Films with (010) faces and their work function and density of states near the Fermi level

Calculations with SIESTA at the PBEsol level furnish the work function and density of states near the Fermi level of the 7 films with (010) faces collected in the following table. Before these calculations, the structures were relaxed using r2SCAN.

```
crystal       crystal structure    film  work function (eV)  DOS within 0.2 eV of the Fermi level (states/eV per atom)
YNiC2(010)                 Amm2   6.7 Å               4.063                                                       0.54
Ca3Au(010)                 Pnma  14.6 Å               1.480                                                       0.82
Cu2PdSn(010)             P2_1/m   6.6 Å               4.653                                                       0.48
TaAsO(010)               P2_1/c   8.4 Å               4.533                                                       0.29
TiNb2N3(010)               Cmcm   7.6 Å               3.338                                                       0.47
CoNiSi2(010)             Pmn2_1  15.5 Å               4.777                                                       0.56
TaAsP(010)                 C2/m   6.7 Å               4.517                                                       0.38
```

At 0.82 states/eV per atom, the density of states near the Fermi level of Ca3Au(010) is the highest in the table, whereas that of TaAsO(010), at 0.29 states/eV per atom, is the lowest. No evident connection between the work function and the density of states near the Fermi level emerges from these values.